Comparing crystals that contain tellurium by band gaps

In this example, VASP and PBEsol were used to calculate the band gaps for 6 crystals that contain tellurium, and the results are collected in the table below. These calculations start from structures that had already been relaxed with rev-vdW-DF2. Only the mean atomic mass is not calculated here. It is simply derived from the formula of each crystal.

```
crystal	band gap (eV)	mean atomic mass (u)
SnTe (R-3m)	0.000	123
WMoTe3S (Imm2)	0.350	116
Mo4Te7Se (P3m1)	0.428	113
Mo2Te3Se (P2_1/m)	0.639	109
MoTe2 (P6_3/mmc)	0.694	117
WMoTe4 (P-6m2)	0.732	132
```

The largest band gap belongs to WMoTe4, at 0.732 eV. At the other end sits SnTe, whose band gap of 0.000 eV is the smallest in the table. In this set of crystals, the band gap does not tell us much about the mean atomic mass. The two show no clear connection.